For 10 crystals that contain hafnium, the density, band gap and effective hole mass were calculated with r2SCAN+rVV10, using the unnamed plane-wave code, and the results are collected in the following table.

| crystal | density (g/cm³) | band gap (eV) | hole mass (mₑ) |
|---|---|---|---|
| SrSc2HfO6 (Imm2) | 5.975 | 4.407 | 1.23 |
| SrHf2PbO6 (Imm2) | 9.076 | 3.924 | 1.79 |
| Hf2SiSnO8 (Cmm2) | 7.891 | 3.622 | 2.03 |
| MgHfAl2O6 (P4/mmm) | 6.240 | 2.880 | 1.76 |
| HfAl2PbO6 (R32) | 8.601 | 2.792 | 1.26 |
| CaHfAl2O6 (P4/mmm) | 6.370 | 2.638 | 0.82 |
| Hf3SnS8 (P-3m1) | 5.588 | 1.320 | 0.89 |
| Hf2WMoO10 (Cm) | 7.101 | 1.018 | 1.94 |
| HfNiGe (half-Heusler) | 10.543 | 0.716 | 0.48 |
| ZrHfSe6 (P-1) | 6.473 | 0.568 | 0.56 |

If the crystals are sorted by density, the values of band gap show no recognisable trend. The highest density in the table is found for HfNiGe, at 10.543 g/cm³, and the lowest density for Hf3SnS8, at 5.588 g/cm³. If CaHfAl2O6 is compared with ZrHfSe6, the values of density, 6.370 g/cm³ and 6.473 g/cm³, are seen to be close, while those of band gap, 2.638 eV and 0.568 eV, are not.